**Minimum direct gaps of crystals that contain lead, computed values**

The minimum direct gaps of the 17 crystals that contain lead in the following table are calculated values, obtained with LDA as implemented in GPAW 26.7.0. Before these calculations, all structures were relaxed with PBE. The column of mean atomic masses is taken from the formulas and does not come from the calculations.

```
crystal	mean atomic mass (u)	minimum direct gap (eV)
SrPbF4 (R-3m)	62	4.782
Ba2PbO4 (I4/mmm)	78	1.490
ZrTi2Pb3O9 (Pm)	64	2.268
BaTi2PbO6 (Pmm2)	54	2.579
HfAl2PbO6 (R32)	54	3.092
NbPbAsO6 (P312)	52	1.142
SiGe2PbO8 (P2)	42	0.801
Sr2ZrPbO6 (Pmm2)	57	1.214
Cd5PbTe5Se (P3m1)	124	0.338
ZrAg2PbTe4 (Cmm2)	128	1.085
HfPb3F10 (Pmmm)	71	3.270
SnPbO3 (Amm2)	75	1.680
PbF2 (Pnma)	82	4.381
TiSnPb2O6 (P4/mmm)	68	2.139
SrSn2PbO6 (I-42m)	63	1.471
Zn2GePbO6 (R3)	51	0.160
BaSn2PbO6 (P4/mmm)	68	1.277
```

The values give no clear sign that the mean atomic mass depends on the minimum direct gap here. At one end of the range stands SrPbF4, whose minimum direct gap of 4.782 eV is the largest in the table, and at the other end Zn2GePbO6, with 0.160 eV. For the 3 crystals that contain fluorine, the mean minimum direct gap comes to 4.144 eV, and for the others to 1.481 eV.